Ran 11 fluorine interstitials in GPAW with PBEsol. The table lists the resulting gap between filled and empty levels and maximum atomic spin moment.

```
crystal,crystal structure,defect,gap between filled and empty levels (eV),max. spin moment of an atom (μB)
K2GeF6,P-3m1,"F interstitial, cell of 28 atoms",1.48,0.5
Hf3TiO8,I-42m,"F interstitial, cell of 25 atoms",0.98,0.3
CoF2,P4_2/mnm,"F interstitial, cell of 25 atoms",0.00,2.7
CdSnO3,R3c,"F interstitial, cell of 41 atoms",0.06,0.1
MgF2,P4_2/mnm,"F interstitial, −2.4% biaxial strain in the (001) plane, cell of 25 atoms",1.21,0.4
ZrHfTiGeO8,I-4,"F interstitial, cell of 25 atoms",0.10,0.2
Hf2SiGeO8,I-4,"F interstitial, cell of 25 atoms",0.38,0.2
SrF2,fluorite,"F interstitial, cell of 25 atoms",0.00,0.3
AlF3,ReO3 type,"F interstitial, cell of 33 atoms",0.00,0.6
Ge2BiSbTe5,Cm,"F interstitial, cell of 37 atoms",0.00,0.1
K2PtF6,P-3m1,"F interstitial, cell of 28 atoms",0.45,0.3
```

In this table, maximum atomic spin moment does not track gap between filled and empty levels in any visible way.